What follows is a table of band gaps for 6 crystals that contain selenium, computed with SCAN in VASP. The structures were not relaxed with the same method. That step had been done with r2SCAN beforehand. Only the mean atomic mass is not a calculated value here. It is taken from the formula of each crystal.

```
crystal    structure  mean atomic mass (u)  band gap (eV)
LiInSe2        I-42d                  69.9           2.05
LiInSe2       I4/mcm                  69.9           1.76
SnSe2          Fd-3m                  92.2           0.60
Sn2Sb2Se5         Cm                  97.3           0.00
Hg5TeSeS3       Imm2                 130.6           0.00
Hf5Se3S           Cm                 129.0           0.00
```

As a rough guide, the crystals whose mean atomic mass is higher are mostly the ones whose band gap is smaller.